### Table of crystals of three elements with minimum direct gaps

The following table holds minimum direct gaps of 18 crystals of three elements, as computed with HSE06 in VASP. We take structures that were relaxed beforehand with r2SCAN, not with the method of these calculations. We take the mean atomic mass from the formula, not from the calculations.

<table>
<tr><th>crystal</th><th>structure</th><th>minimum direct gap (eV)</th><th>mean atomic mass (u)</th></tr>
<tr><td>B4SbP3</td><td>Amm2</td><td>1.218</td><td>32.2</td></tr>
<tr><td>Ga5In3N8</td><td>P3m1</td><td>1.269</td><td>50.3</td></tr>
<tr><td>NaBiTe2</td><td>Fdd2</td><td>1.415</td><td>121.8</td></tr>
<tr><td>CsBe4P3</td><td>P4/mmm</td><td>1.568</td><td>32.7</td></tr>
<tr><td>Cd4Se3S</td><td>P-43m</td><td>1.621</td><td>89.8</td></tr>
<tr><td>AlIn2N3</td><td>Cc</td><td>1.790</td><td>49.8</td></tr>
<tr><td>VAg3O4</td><td>C2/c</td><td>2.462</td><td>54.8</td></tr>
<tr><td>CdFe2O4</td><td>I4_1/amd</td><td>2.987</td><td>41.2</td></tr>
<tr><td>AlAgS2</td><td>R-3m</td><td>3.201</td><td>49.7</td></tr>
<tr><td>SrSnO3</td><td>Pnma</td><td>3.479</td><td>50.9</td></tr>
<tr><td>NaNbO3</td><td>cubic perovskite</td><td>3.579</td><td>32.8</td></tr>
<tr><td>SiCO4</td><td>P-3m1</td><td>3.802</td><td>17.3</td></tr>
<tr><td>Hf3SnO8</td><td>P-4m2</td><td>4.214</td><td>65.2</td></tr>
<tr><td>NbPO5</td><td>C2/c</td><td>4.312</td><td>29.1</td></tr>
<tr><td>Cs3ScBr6</td><td>Fm-3m</td><td>4.808</td><td>92.3</td></tr>
<tr><td>NaSbO3</td><td>R-3</td><td>4.824</td><td>38.5</td></tr>
<tr><td>Cs3ZnBr5</td><td>I4/mcm</td><td>5.003</td><td>96.0</td></tr>
<tr><td>ZrHf3O8</td><td>P-4m2</td><td>6.081</td><td>62.9</td></tr>
</table>

Comparing the minimum direct gap with the mean atomic mass across the table reveals no clear pattern. The minimum direct gap hardly separates Cs3ScBr6 (4.808 eV) from NaSbO3 (4.824 eV). The mean atomic mass does, with 92.3 u against 38.5 u. Averaged over the 9 crystals that contain oxygen, the minimum direct gap is 3.971 eV, against 2.433 eV for the rest.